We calculated the densities of states near the Fermi level for 12 crystals of space group P6_3/mmc, using r2SCAN in Quantum ESPRESSO, and collected the results in the table that follows. The starting point is a set of structures relaxed with PBEsol, a different method from the one behind these results. The mean atomic mass isn't a result of the calculations. It follows directly from the formula.

```
crystal  mean atomic mass (u)  DOS within 0.2 eV of the Fermi level (states/eV per atom)
Nb2AlC                     56                                                       0.37
RuWN2                      78                                                       0.73
RuMoN2                     56                                                       0.71
ZrC                        52                                                       0.08
Co3Mo                      68                                                       0.67
OsB2                       71                                                       0.31
Li2Pt                      70                                                       0.12
NbP                        62                                                       0.49
ReB2                       69                                                       0.20
Zr3C2                      60                                                       0.20
Ru3Re                     122                                                       0.62
WN                         99                                                       0.31
```

RuWN2 comes out with the highest density of states near the Fermi level in the table, 0.73 states/eV per atom, while ZrC has the lowest, 0.08 states/eV per atom. Sorting by mean atomic mass leaves the densities of states near the Fermi level scattered, so for this set there is no clear link between them.

The 3 crystals that contain ruthenium have a mean density of states near the Fermi level of 0.69 states/eV per atom, while the others average 0.31 states/eV per atom. With mean atomic masses of 68 u and 69 u, Co3Mo and ReB2 are practically level, while their densities of states near the Fermi level, 0.67 states/eV per atom and 0.20 states/eV per atom, differ clearly.